For 6 crystals of space group Cmme that contain selenium, the lattice parameter a and band gap given here were calculated with PBEsol, using VASP. The mean atomic mass is taken from the formula of each crystal, not from the calculations.

```
crystal   mean atomic mass (u)  a (Å)  band gap (eV)
SnBi2Se4                 121.8   8.30            0.0
Li3AgSe2                  47.8   7.78            1.1
NaLi3Se2                  33.6   7.73            1.6
Li3AuSe2                  62.6   7.66            1.3
Li3InSe2                  48.9   7.34            0.0
CdSnSe                   103.4   5.86            0.0
```

The lattice parameter a is largest for SnBi2Se4 and smallest for CdSnSe, with values of 8.30 Å and 5.86 Å. In this table, the lattice parameter a and the band gap show no clear relation to each other.